The table lists 7 carbon vacancies with their outward shift of the neighbours, maximum shift of a host atom and defect formation energy. All values were calculated with PET-OMat-S in UPET 0.3.1.

```
crystal     crystal structure                                               defect  mean outward shift of neighbours (Å)  max. shift of a host atom (Å)  defect formation energy (eV)
Si5Ge3C2                  R3m            C vacancy (site 2 of 2), cell of 29 atoms                                -0.231                          1.435                        -1.017
HfTa2Nb2C5                R3m  C vacancy (next to 3 Nb and 3 Ta), cell of 29 atoms                                 0.106                          0.120                        -0.170
ZrTaC2                 P4/mmm  C vacancy (next to 2 Ta and 4 Zr), cell of 31 atoms                                 0.075                          0.135                         0.917
HfSiC2                   P3m1            C vacancy (site 2 of 6), cell of 35 atoms                                 0.050                          0.209                         1.501
Hf4C3N                   R-3m            C vacancy (site 1 of 2), cell of 31 atoms                                 0.066                          0.077                         2.100
MoSi2C3                  P3m1            C vacancy (site 2 of 6), cell of 47 atoms                                 0.085                          0.122                         3.203
Si4GeSn2C5               P3m1            C vacancy (site 2 of 5), cell of 35 atoms                                -0.155                          0.942                         3.811
```

On the whole, the maximum shift of a host atom is smaller where the outward shift of the neighbours is larger. This is a tendency, not a law. Not every pair follows this. The C vacancy in MoSi2C3 has an outward shift of the neighbours of 0.085 Å, and the C vacancy in Hf4C3N one of 0.066 Å. The maximum shift of a host atom of the C vacancy in MoSi2C3 is larger, however, at 0.122 Å compared with 0.077 Å. The mean maximum shift of a host atom is 0.677 Å among the 4 crystals that contain silicon. It is 0.111 Å among all other entries.

The defects are neutral. Their energies refer to atoms exchanged with the pure elements.